Films that contain oxygen: electron affinity, ionisation energy and band gap

This page collects calculated values of electron affinity, ionisation energy and band gap for 8 films that contain oxygen. All calculations were carried out in GPAW with PBE. The crystal structures used here had previously been relaxed with LDA.

| crystal | crystal structure | film | electron affinity (eV) | ionisation energy (eV) | band gap (eV) |
|---|---|---|---|---|---|
| MgO(001) | – | 8 Å, O at the surface | 1.48 | 5.2 | 3.685 |
| Ta2O5(010) | Cmmm | 12.9 Å | 4.57 | 5.5 | 0.983 |
| Si2N2O(010) | Cmc2_1 | 11.0 Å | 3.03 | 6.3 | 3.272 |
| ZrHfO4(010) | Pc | 15.0 Å | 3.58 | 7.1 | 3.538 |
| CO2(100) | P4_12_12 | 4.0 Å | 2.81 | 7.4 | 4.607 |
| LiNb2HO6(0001) | – | 9 Å, H at the surface | 4.42 | 7.9 | 3.445 |
| SiO2(001) | P4_12_12 | 10.3 Å | 4.01 | 7.9 | 3.877 |
| GeO2(0001) | P3_121 | 5.6 Å | 5.70 | 8.0 | 2.277 |

Crystals with a larger electron affinity tend to have a smaller band gap, although the trend is not without exceptions. SiO2(001) and Si2N2O(010) run counter to this tendency. SiO2(001) has the larger electron affinity of the two, 4.01 eV against 3.03 eV, but a larger band gap, 3.877 eV against 3.272 eV. The band gaps range from 0.983 eV for Ta2O5(010) to 4.607 eV for CO2(100).